# Crystals of space group Imm2 and their effective electron mass and formation energy

We calculated the effective electron mass and formation energy of 13 crystals of space group Imm2 with r2SCAN+D3(BJ), using VASP 6.6.1, and the results are collected in the table. Unlike the other columns, the mean atomic mass needs no calculation beyond the chemical formula.

| crystal | mean atomic mass (u) | electron mass (mₑ) | formation energy (eV/atom) |
|---|---|---|---|
| Ag2Bi2SO3 | 89.22 | 0.39 | -0.64 |
| Mo2TeSe3 | 92.74 | 0.70 | -0.63 |
| ZnCdSn2O4 | 59.90 | 2.47 | -1.23 |
| As4TeSeS4 | 63.45 | 0.73 | -0.02 |
| WMo3Te2S6 | 76.60 | 0.51 | -0.82 |
| GaB3N4 | 19.77 | 0.61 | -0.74 |
| Li2Bi2SO3 | 63.99 | 1.22 | -1.31 |
| WMo3Se2S6 | 68.50 | 0.62 | -0.95 |
| InB3As2N2 | 40.64 | 0.72 | 0.25 |
| VReMo2S8 | 57.13 | 0.73 | -1.01 |
| AgNO2 | 38.47 | 1.68 | -0.17 |
| GaB3As2N2 | 35.00 | 0.61 | 0.09 |
| GaB7N8 | 16.09 | 0.62 | -1.00 |

If we set the effective electron mass against the formation energy, no clear pattern emerges for these crystals.